Table of band gap and surface energy for films that contain tellurium

The following table gives the band gap and surface energy of 11 films that contain tellurium. The values are results of PBE calculations carried out in Quantum ESPRESSO.

| crystal | crystal structure | film | band gap (eV) | surface energy (J/m²) |
|---|---|---|---|---|
| RuTe2(100) | Pnnm | 8.0 Å | 0.0 | 1.31 |
| HgWTeO6(100) | P-42_1m | 8.0 Å | 2.2 | 0.37 |
| MnTe(10-10) | NiAs type | 14.6 Å | 0.0 | 0.41 |
| HfSiTe(100) | P4/nmm | 5.5 Å | 0.0 | 1.42 |
| YTe(11-20) | NiAs type | 4.2 Å | 0.0 | 0.49 |
| LaSbTe(100) | P4/nmm | 6.6 Å | 0.0 | 0.85 |
| Cd3TeS2(11-20) | P-3m1 | 8.0 Å | 0.3 | 0.33 |
| Cd4Te3Se(11-20) | R3m | 6.9 Å | 1.4 | 0.22 |
| CoTe2(001) | Pnnm | 5.9 Å | 0.0 | 0.55 |
| Hg2TeSe(11-20) | P3m1 | 6.9 Å | 1.0 | 0.08 |
| AlAgTeSe(010) | Cc | 13.2 Å | 1.5 | 0.25 |

No crystal in the table exceeds HfSiTe(100) in surface energy (1.42 J/m²), and none falls below Hg2TeSe(11-20) (0.08 J/m²). On the whole, the band gap is smaller where the surface energy is higher. An exception is HgWTeO6(100): its surface energy is higher than that of Hg2TeSe(11-20) (0.37 J/m² against 0.08 J/m²), yet its band gap is larger (2.2 eV against 1.0 eV). A mean surface energy of 0.18 J/m² is found for the 3 crystals that contain selenium, and of 0.72 J/m² for the rest.